Computed effective electron mass, effective hole mass and volume per atom in a set of crystals that contain strontium

The table below lists effective electron mass, effective hole mass and volume per atom for 16 crystals that contain strontium, calculated with PBE in VASP.

```
crystal      structure  electron mass (mₑ)  hole mass (mₑ)  volume per atom (Å³)
SrTe         rock salt               0.360            0.35                 38.03
BaSrMg4Sb4       P-3m1               0.344            0.22                 31.92
Sr3AlAs3          Cmce               0.537            0.47                 29.27
SrAgSeCl        P4/nmm               0.226            0.66                 24.87
SrMgSO             R3m               0.298            0.64                 18.05
Na2SrSnO4        P-6m2               0.443            2.82                 16.55
Sr2GaAgO4       P4/mmm               0.272            1.28                 15.76
Sr2ZrPbO6        Fm-3m               0.369            1.31                 15.06
Sr2CaZr2O7        I4mm               0.542            1.40                 14.96
Sr2CaHf2O7        I4mm               0.515            1.39                 14.64
BaSrZrHfO6        P2/m               0.518            1.27                 14.57
Sr2Hf3PbO9      P4/mmm               0.833            1.65                 14.22
SrCaZr2O6        I-42m               0.899            1.07                 13.80
Sr2TiSnO6         P4/m               0.447            1.13                 13.01
Ba3SrMn4O12      P-3m1               0.682            2.37                 12.93
BaSrTi2O6         P4mm               0.626            1.28                 12.89
```

Among these crystals the effective electron mass is largest for SrCaZr2O6 (0.899 mₑ) and smallest for SrAgSeCl (0.226 mₑ). The data indicate that a smaller volume per atom is usually found alongside a larger effective electron mass.

One departure from this concerns Sr3AlAs3 and Sr2ZrPbO6. Although the effective electron mass of Sr3AlAs3 is larger, at 0.537 mₑ against 0.369 mₑ, its volume per atom is larger, at 29.27 Å³ against 15.06 Å³. The tendency is broken by Sr2CaZr2O7 and Sr2TiSnO6 as well. The effective electron mass is larger for Sr2CaZr2O7 (0.542 mₑ) than for Sr2TiSnO6 (0.447 mₑ), while the volume per atom of Sr2CaZr2O7 (14.96 Å³) is larger than the volume per atom of Sr2TiSnO6 (13.01 Å³). A mean effective electron mass of 0.652 mₑ is found for the 3 crystals that contain calcium, and one of 0.458 mₑ for the others.